The volume per atom, entropy at 298 K and heat capacity at 300 K of 7 crystals of space group P-4m2 are collected here. Each value is the result of a calculation with LDA in Quantum ESPRESSO 7.5.

\begin{tabular}{lrrr}
\hline
crystal & volume per atom (Å³) & entropy at 298 K (J/(K·mol of atoms)) & isobaric heat capacity at 300 K (J/(K·mol of atoms)) \\
\hline
Be2TeS & 17.4 & 21 & 19.54 \\
Be2TeSe & 18.9 & 24 & 20.12 \\
Al2AsP & 21.2 & 24 & 21.31 \\
GaInAs2 & 24.7 & 36 & 23.57 \\
AlBP2 & 15.4 & 16 & 18.44 \\
Li2Al2SiGe & 16.8 & 22 & 21.61 \\
In2AsP & 26.0 & 35 & 23.19 \\
\hline
\end{tabular}

The volume per atom is largest for In2AsP, at 26.0 Å³, and smallest for AlBP2, at 15.4 Å³. Where the volume per atom is larger, the entropy at 298 K is mostly higher too. Not every crystal fits. Be2TeS has the larger volume per atom (17.4 Å³, against 16.8 Å³ for Li2Al2SiGe) but the lower entropy at 298 K (21 J/(K·mol of atoms), against 22 J/(K·mol of atoms)).